Below are the formation energy and maximum atomic spin moment of 16 crystals that contain sodium. None of these numbers are measured. They come from PBE+U calculations done in VASP 6.6.1.

\begin{tabular}{lrrr}
\hline
crystal & structure & formation energy (eV/atom) & max. spin moment of an atom (μB) \\
\hline
NaMn4O8 & C2/m & -1.92 & 3.88 \\
NaLuVO4 & Pbcm & -2.98 & 1.00 \\
BaNa2Mn6O14 & C2 & -1.90 & 3.85 \\
Na6VMn2F18 & P-3m1 & -2.90 & 2.97 \\
Na3Mn6O13 & C2/m & -1.82 & 3.42 \\
NaNiSbO4 & Imma & -1.79 & 1.78 \\
Na4MgCo3F12 & Cmmm & -2.77 & 2.80 \\
Na2NiAgF6 & P2\_1/c & -2.33 & 1.79 \\
Na3MnNi3O8 & R-3m & -1.47 & 3.12 \\
Na4Li2FeO4 & P4\_2/nmc & -1.63 & 3.71 \\
NaFeP3O9 & P-6c2 & -2.54 & 3.78 \\
Na6CoO4 & P4\_2/nmc & -1.43 & 2.67 \\
Na2CrCuF7 & Imma & -2.73 & 2.92 \\
Na2MnCuF6 & P4mm & -2.59 & 4.60 \\
NaMn2O4 & Pnma & -1.99 & 3.86 \\
NaTl2NiF6 & Fm-3m & -2.24 & 1.89 \\
\hline
\end{tabular}

Na2MnCuF6 has the largest maximum atomic spin moment, at 4.60 μB, while NaLuVO4 has the smallest, at 1.00 μB. In this table there is no clear relation between the formation energy and the maximum atomic spin moment.